This table gives maximum atomic spin moment, distance to the site's neighbours, maximum gap near the Fermi level and change in volume per atom for 11 point defects in crystals that contain titanium, all values calculated with r2SCAN in VASP 6.6.1.

| crystal | crystal structure | defect | max. spin moment of an atom (μB) | mean distance to neighbours (Å) | max. gap near the Fermi level (eV) | change in volume (%) |
|---|---|---|---|---|---|---|
| Ti5SiN8 | I-4 | Ga-doped, cell of 28 atoms | 0.07 | 1.9224 | 1.545 | -0.055 |
| TiSiC2 | P3m1 | Sb-doped, cell of 32 atoms | 0.10 | 2.1054 | 1.122 | 2.656 |
| MgTiO3 | R-3 | 12.5% Nb | 0.14 | 1.9994 | 3.905 | 1.146 |
| TiO2 | Pbcn | 12.5% Ga | 0.22 | 1.9879 | 2.644 | 0.202 |
| Ti2N2O | Cc | 8.33% C | 0.32 | 2.1130 | 0.795 | 0.805 |
| Zr2HfTiO8 | Cmmm | N-doped, cell of 24 atoms | 0.53 | 2.1318 | 1.404 | 0.921 |
| Sr2ZrTiO6 | I4/m | N-doped, cell of 30 atoms | 0.53 | 2.0737 | 2.032 | 0.710 |
| MgZrTiO5 | Amm2 | 5% N | 0.54 | 2.1218 | 1.433 | 0.768 |
| Ba3HfTi2O9 | Amm2 | 5.56% N | 0.55 | 2.0360 | 1.072 | 0.631 |
| Ba2HfTiO6 | Fm-3m | V-doped, cell of 40 atoms | 0.98 | 1.9717 | 1.769 | -0.520 |
| SrTiO3 | cubic perovskite | Cu-doped, cell of 35 atoms | 0.98 | 1.9771 | 1.375 | -0.194 |

Of the crystals listed, Sb-doped TiSiC2 has the largest change in volume per atom (2.656 %) and V-doped Ba2HfTiO6 the smallest change in volume per atom (-0.520 %). The change in volume per atom broadly follows the distance to the site's neighbours: crystals whose distance to the site's neighbours is larger mostly have a larger change in volume per atom. MgZrTiO5 with 5% N departs from this: its distance to the site's neighbours is larger than that of MgTiO3 with 12.5% Nb (2.1218 Å against 1.9994 Å), yet its change in volume per atom is smaller (0.768 % against 1.146 %).